The table lists 7 crystals of space group I4/m together with their volume per atom, formation energy and minimum optical phonon frequency. All values were calculated with MACE-MPA-0 in MACE.

| crystal | volume per atom (Å³) | formation energy (eV/atom) | min. optical phonon at Γ (cm⁻¹) |
|---|---|---|---|
| ZnGa2GeO6 | 11.3 | −1.327 | −325.1 |
| Mg2HfSnO6 | 12.3 | −2.461 | −276.3 |
| Ca2HfSnO6 | 13.1 | −2.933 | −161.1 |
| Sr2HfRuO6 | 13.3 | −2.733 | −36.0 |
| Sr2HfTaO6 | 13.6 | −3.266 | −44.8 |
| Na4RhO4 | 13.7 | −1.311 | 131.3 |
| Sr2HfSnO6 | 13.8 | −2.978 | −75.2 |

The volume per atom and the minimum optical phonon frequency tend to move together. A crystal with a larger volume per atom usually has a higher minimum optical phonon frequency as well. The tendency does not hold everywhere. Take Sr2HfSnO6 and Sr2HfRuO6. The volume per atom of Sr2HfSnO6 is 13.8 Å³ and that of Sr2HfRuO6 is 13.3 Å³, so Sr2HfSnO6 has the larger volume per atom. Even so, the minimum optical phonon frequency of Sr2HfSnO6 is lower than that of Sr2HfRuO6, −75.2 cm⁻¹ compared with −36.0 cm⁻¹. The highest minimum optical phonon frequency in this set belongs to Na4RhO4, and the lowest minimum optical phonon frequency belongs to ZnGa2GeO6. Their values are 131.3 cm⁻¹ and −325.1 cm⁻¹. The minimum optical phonon frequency rises steadily along Mg2HfSnO6 −276.3 cm⁻¹, Ca2HfSnO6 −161.1 cm⁻¹, Sr2HfSnO6 −75.2 cm⁻¹. Each step replaces one element by the next one down its group. Some frequencies in the table are negative. By convention, these are imaginary frequencies, and they show that the structure is not stable in the form given here.